# Computed density and effective electron mass for crystals that contain nitrogen

Here are the density and effective electron mass I calculated for 8 crystals that contain nitrogen, using PBE as implemented in VASP 6.6.1.

\begin{tabular}{lrr}
\hline
crystal & density (g/cm³) & electron mass (mₑ) \\
\hline
YAl3N4 (Pm-3m) & 4.45 & 0.32 \\
Si3N4 (P31c) & 3.12 & 0.71 \\
Sc3AlB2N6 (Cm) & 2.92 & 1.84 \\
Sc2AlGaIn2N6 (Pmm2) & 6.12 & 0.17 \\
SiGe3Sn2N8 (C2) & 5.67 & 0.18 \\
Al5BN6 (P3m1) & 3.21 & 0.35 \\
Sc3In2N5 (R-3m) & 5.95 & 0.62 \\
Na2LiN3O6 (Imm2) & 2.05 & 4.44 \\
\hline
\end{tabular}

Sc2AlGaIn2N6 comes out with the highest density in the table (6.12 g/cm³), and Na2LiN3O6 with the lowest density (2.05 g/cm³). The effective electron mass tends to move opposite to the density, in the sense that crystals whose density is higher mostly have a smaller effective electron mass. Not every pair fits, though. Sc3In2N5 has a density of 5.95 g/cm³ and YAl3N4 one of 4.45 g/cm³, so Sc3In2N5 is the one with the higher density, and still its effective electron mass of 0.62 mₑ is larger than the 0.32 mₑ of YAl3N4.